We calculated the band gaps for 6 crystals that contain barium, using LAK in VASP, and collected the results in the table that follows. All crystal structures had been relaxed with PBEsol before these calculations were run. Keep in mind that the mean atomic mass is fixed by the formula and isn't calculated.

```
crystal             band gap (eV)  mean atomic mass (u)
BaPtPb (P-6m2)               0.00                 179.9
BaPtSn (P-6m2)               0.00                 150.4
BaSrBrN (R3m)                1.85                  79.7
Ba3Zr2S7 (I4/mmm)            0.97                  68.2
BaTi2PbO6 (P4/mmm)           2.47                  53.6
BaMoO4 (I4_1/a)              4.51                  49.5
```

On the whole, the larger the band gap, the lower the mean atomic mass, as a rule rather than without fail. Compare BaSrBrN with Ba3Zr2S7. The band gap is larger for BaSrBrN (1.85 eV against 0.97 eV), but the mean atomic mass of BaSrBrN is higher (79.7 u against 68.2 u).